### Crystals that contain phosphorus: mean nearest-neighbour distance and Debye temperature

The table below lists the mean nearest-neighbour distance and Debye temperature of 12 crystals that contain phosphorus. All values were calculated with PET-OMAD-S using UPET.

```
crystal,structure,mean nearest-neighbour distance (Å),elastic Debye temperature (K)
Al4PN3,Pm-3m,2.1858,930.6
Ta3Nb3PN5,C2,2.2034,575.0
Al2Ga2PN3,Pm,1.9681,545.1
AlP,zinc blende,2.3687,518.2
AlGa2AsPN,C222_1,2.1128,455.6
AlInP2,P3m1,2.4125,357.1
AlGa2In3P6,P31m,2.4084,334.4
Ga2CuPSe2,I-4m2,2.3617,306.5
AlGaIn2As3P,Cm,2.4536,284.0
In5As2P3,Cm,2.5633,264.3
In2AsP,R3m,2.5688,256.6
In4As2PN,Cm,2.3868,256.5
```

There is a tendency in the table for the Debye temperature to be lower where the mean nearest-neighbour distance is larger. We should not read too much into this tendency. For AlGaIn2As3P the mean nearest-neighbour distance is 2.4536 Å and for In4As2PN it is 2.3868 Å, so AlGaIn2As3P has the larger mean nearest-neighbour distance. Its Debye temperature, however, is higher, at 284.0 K against 256.5 K. Al4PN3 and Al2Ga2PN3 also go against the tendency. Al4PN3 has the larger mean nearest-neighbour distance of the two, 2.1858 Å compared with 1.9681 Å, but its Debye temperature of 930.6 K is higher than the 545.1 K of Al2Ga2PN3.